## Calculated Debye temperature, density and volume per atom of crystals of two elements

The table below lists the calculated Debye temperature, density and volume per atom of 8 crystals of two elements. All values were obtained with PET-OMat-S in UPET.

| crystal | structure | elastic Debye temperature (K) | density (g/cm³) | volume per atom (Å³) |
|---|---|---|---|---|
| TlPb | R-3m | 119.96 | 10.8 | 31.55 |
| NbAg4 | I4/m | 214.77 | 9.8 | 17.80 |
| HfZn | CsCl type | 246.39 | 11.3 | 17.99 |
| Co2Rh | C2/m | 426.83 | 10.1 | 12.07 |
| Ti5Co | R-3m | 433.94 | 5.1 | 16.06 |
| Co7Pd | Fmmm | 444.28 | 9.4 | 11.50 |
| Al4Co3 | Cm | 501.45 | 5.2 | 13.04 |
| OsO3 | ReO3 type | 563.31 | 7.4 | 13.42 |

When the crystals are compared pairwise, the one with the higher density mostly has the lower Debye temperature. An exception is found in OsO3 and Ti5Co. The density is 7.4 g/cm³ for OsO3 and 5.1 g/cm³ for Ti5Co, so OsO3 has the higher density, while its Debye temperature, 563.31 K, is higher than that of Ti5Co, 433.94 K. Among the entries, 4 contain cobalt. Their mean Debye temperature is 451.62 K, compared with 286.11 K for the rest. The Debye temperature ranges from 119.96 K for TlPb to 563.31 K for OsO3.